For 13 crystals of space group Fm-3m, Debye temperature, longitudinal speed of sound and volume per atom were calculated with SevenNet-0+D3(BJ) in SevenNet 0.13.0 and are given in the table.

| crystal | elastic Debye temperature (K) | longitudinal speed of sound (km/s) | volume per atom (Å³) |
|---|---|---|---|
| NaTi2BiO6 | 549.6 | 7.0 | 11.541 |
| Ba2TaAlO6 | 485.1 | 6.1 | 12.834 |
| BaSrZr2O6 | 539.8 | 7.1 | 14.865 |
| Cs2GePbCl6 | 166.2 | 3.2 | 32.856 |
| Ba2TiPbO6 | 434.6 | 5.5 | 14.337 |
| K2PdF6 | 228.3 | 3.4 | 15.903 |
| SrTi2PbO6 | 547.0 | 6.7 | 12.144 |
| Ba2NbAlO6 | 523.1 | 6.6 | 12.912 |
| NaCeTi2O6 | 628.3 | 7.8 | 11.560 |
| Ba2ScNbO6 | 516.7 | 6.6 | 14.192 |
| Ba2TaAsO6 | 402.7 | 5.8 | 14.433 |
| NaScTi2O6 | 737.9 | 9.2 | 11.122 |
| NaLi7F8 | 617.7 | 6.5 | 8.608 |

- The volume per atom ranged from 8.608 Å³ for NaLi7F8 to 32.856 Å³ for Cs2GePbCl6.
- A tendency showed between Debye temperature and volume per atom: as one rose, the other mostly fell.
- The comparison of BaSrZr2O6 with Ba2TaAlO6 ran the other way. With 539.8 K against 485.1 K, BaSrZr2O6 had the higher Debye temperature, yet its volume per atom of 14.865 Å³ was larger than the 12.834 Å³ of Ba2TaAlO6.
- Of the crystals listed, 3 contain lead. Their mean volume per atom was 19.779 Å³, that of the others 12.797 Å³.